Mean nearest-neighbour distance and density of crystals that contain silicon

For 10 crystals that contain silicon we computed the mean nearest-neighbour distance and density with rigid-ion Morse in LAMMPS, and the results are collected in the table. Unlike the other columns, the mean atomic mass needs no calculation. It follows from the formula.

```
crystal      structure  mean nearest-neighbour distance (Å)  mean atomic mass (u)  density (g/cm³)
TiSiO4          Pmc2_1                               1.6620                  23.3             2.04
Ti3SiO8           Cmmm                               1.8889                  25.0             4.18
Si3GeO8           P3m1                               1.6143                  23.7             2.20
TiSi2GeO8          P-1                               1.8348                  25.4             4.62
Mg4SiSnO8         P3m1                               1.8303                  26.6             3.79
MgSiO3             R-3                               1.7578                  20.1             3.60
TiSi2O6           C222                               1.6228                  22.2             2.38
Si3GeSn4O16       Pmm2                               1.8604                  37.0             5.95
ZnSiO3            Amm2                               1.6803                  28.3             3.71
Si2GeSnO8          P-1                               1.8254                  31.3             5.50
```

If you compare two crystals from the table, the one with the higher density usually also has the larger mean nearest-neighbour distance. An example that breaks the trend is Si2GeSnO8, which has a higher density than Ti3SiO8 (5.50 g/cm³ and 4.18 g/cm³) but a mean nearest-neighbour distance that is smaller (1.8254 Å and 1.8889 Å). Si3GeSn4O16 has the highest density in the table, at 5.95 g/cm³, and TiSiO4 has the lowest density, at 2.04 g/cm³.